Results for point defects in crystals that contain tellurium: maximum shift of a host atom, outward shift of the neighbours and defect formation energy

We calculated maximum shift of a host atom, outward shift of the neighbours and defect formation energy for 9 point defects in crystals that contain tellurium with MACE-MPA-0. MACE was used for all runs. The results are listed below.

```
crystal,crystal structure,defect,max. shift of a host atom (Å),mean outward shift of neighbours (Å),defect formation energy (eV)
MgTe,Cmc2_1,"Te vacancy, +1.5% biaxial strain in the (10-10) plane, cell of 31 atoms",0.7,-0.60,2.021
InTe,–,"Te vacancy, sheet, cell of 35 atoms",0.5,-0.39,2.012
Cd5TeSe4,R3m,"Se vacancy (site 4 of 4), cell of 29 atoms",1.0,-0.30,2.629
Ga2Ag2Te3S,C2,"S-on-Te antisite (site 1 of 2), cell of 32 atoms",0.2,-0.21,-0.089
MgZn3Te4,P-43m,"Zn-on-Mg antisite, cell of 32 atoms",0.1,-0.10,0.680
SiBiTe3,–,"Te-on-Bi antisite, sheet, cell of 30 atoms",0.1,-0.10,1.082
Zn2TeSe,R3m,"Zn vacancy (next to 3 Se and 1 Te), cell of 27 atoms",0.2,-0.03,1.769
AgSbTe2,R-3m,"Te vacancy, cell of 27 atoms",0.3,0.03,1.318
Pb4TeSeS2,R3m,"Te-on-S antisite (site 2 of 2), cell of 32 atoms",0.1,0.14,0.427
```

The highest defect formation energy is found for the Se vacancy in Cd5TeSe4, with 2.629 eV. The lowest is found for the S-on-Te antisite in Ga2Ag2Te3S, with -0.089 eV. Crystals with a larger maximum shift of a host atom mostly have a higher defect formation energy as well. An exception: the S-on-Te antisite in Ga2Ag2Te3S has a larger maximum shift of a host atom than the Te-on-Bi antisite in SiBiTe3 (0.2 Å against 0.1 Å), yet its defect formation energy of -0.089 eV is lower than the 1.082 eV of the Te-on-Bi antisite in SiBiTe3.

Each defect is neutral. Its energy assumes that atoms are exchanged with the pure elements.